Calculated mean nearest-neighbour distance and band gap for crystals with the wurtzite structure

The table below covers 8 crystals with the wurtzite structure. The mean nearest-neighbour distance and band gap in it were calculated with HSE06, using the unnamed plane-wave code.

| crystal | mean nearest-neighbour distance (Å) | band gap (eV) |
|---|---|---|
| BN | 1.55 | 6.52 |
| SiC | 1.88 | 3.16 |
| BP | 1.95 | 1.67 |
| BAs | 2.06 | 1.76 |
| SiGe | 2.40 | 0.97 |
| GaAs | 2.46 | 1.29 |
| ZnSe | 2.47 | 2.38 |
| MgTe | 2.80 | 3.32 |

So here the band gap doesn't follow the mean nearest-neighbour distance in any obvious way.